### Results on band gaps for crystals that contain nitrogen

This report covers 8 crystals that contain nitrogen. Their band gaps were obtained from LDA calculations carried out in CP2K 2026.2 and are given in the following table. All calculations start from structures that had previously been relaxed with PBE. The mean atomic mass is included for reference. It is obtained from the formula and does not depend on the calculations.

```
crystal	structure	mean atomic mass (u)	band gap (eV)
Fe4N	P-43m	47	0.00
Ti2CN	R-3m	30	0.00
B4AsPN2	P3m1	22	0.00
Ti2CN	P-3m1	30	0.00
Sc2AlN3	P-3m1	26	0.29
Al2InN3	Pm	35	1.63
ZnGeN2	Pna2_1	42	1.80
Al2GaN3	P-3m1	28	1.81
```

A comparison of mean atomic mass and band gap across the table reveals no clear trend. For the 3 entries that contain aluminium, the mean band gap amounts to 1.24 eV, as against 0.36 eV for the remainder. With LDA, calculated band gaps usually fall below the measured values.